Using GPAW 26.7.0 and PBE+D3(BJ), I worked out the ionisation energy and minimum direct gap of 20 sheets that contain antimony. The results are gathered in the table.

```
crystal                        form  ionisation energy (eV)  minimum direct gap (eV)
Sb2S2O                 single layer                     4.4                    0.320
Sb6Te8S                    2 layers                     4.8                    0.483
Bi5SbTe8Se             single layer                     5.2                    1.149
SbBrO                      2 layers                     6.6                    2.266
Sb2Te3         parallel, Te over Sb                     4.7                    0.508
Bi4Sb2Te9                  2 layers                     4.9                    0.509
Sb2TeSe2    turned 180°, Se over Te                     5.1                    0.527
BiSb3Te6                   3 layers                     4.6                    0.304
YSbI6                      2 layers                     6.2                    2.674
BiSb3Te5Se                 2 layers                     4.8                    0.402
Sb2Te2O                    2 layers                     4.5                    0.407
NaSbTeSe                   2 layers                     4.7                    0.222
SbPO4                  single layer                     6.7                    4.488
SbAsI6                 single layer                     6.0                    2.150
Sb4Se5S                    2 layers                     5.1                    0.949
SbAsTe2Se                  3 layers                     4.7                    0.499
GaSbTeSe2                  2 layers                     5.0                    0.556
SbI3                   single layer                     6.1                    2.333
SrSbSe3                    2 layers                     6.0                    1.594
Sb2Se3      turned 180°, Se over Se                     5.2                    0.543
```

Of all the crystals in the table, SbPO4 has the highest ionisation energy, 6.7 eV. The lowest ionisation energy, 4.4 eV, belongs to Sb2S2O. I see a general tendency for the ionisation energy to be higher when the minimum direct gap is larger. It is a tendency, not a law. The rule does not hold for Sb2Te2O compared with NaSbTeSe. Its minimum direct gap is larger (0.407 eV versus 0.222 eV), but its ionisation energy is lower (4.5 eV versus 4.7 eV). Averaging the ionisation energy gives 4.8 eV for the 11 crystals that contain tellurium and 5.8 eV for all the others.